# Crystals that contain tin and their calculated band gaps

Using GPAW with PBE0@PBE, we computed the band gaps of 11 crystals that contain tin, and the table reports the results. The crystal structures had been relaxed with PBEsol before these calculations. The mean atomic mass in the table is not a result of the calculations but follows directly from the formula.

```
crystal,structure,mean atomic mass (u),band gap (eV)
Si7SnC8,P3m1,26,2.3
SnCO4,Cc,32,4.8
Mg2ZrSnO6,I4/m,35,4.5
Si14GeSn,P-42m,37,1.5
Sn3CO8,R3m,41,2.9
GeSnO4,P-42_1m,43,3.5
Sr2ZrSnO6,Pmm2,48,5.1
SnO2,C2,50,4.7
Si3SnSe4S4,P1,54,3.3
ZrSn3S8,R-3m,59,2.2
BaSnO3,Imma,61,3.3
```

The values of the band gap span a range between Si14GeSn, at 1.5 eV, and Sr2ZrSnO6, at 5.1 eV. Within this table, the mean atomic mass and the band gap show no clear relation. A mean band gap of 4.1 eV is found for the 7 crystals that contain oxygen, compared with 2.3 eV for the rest.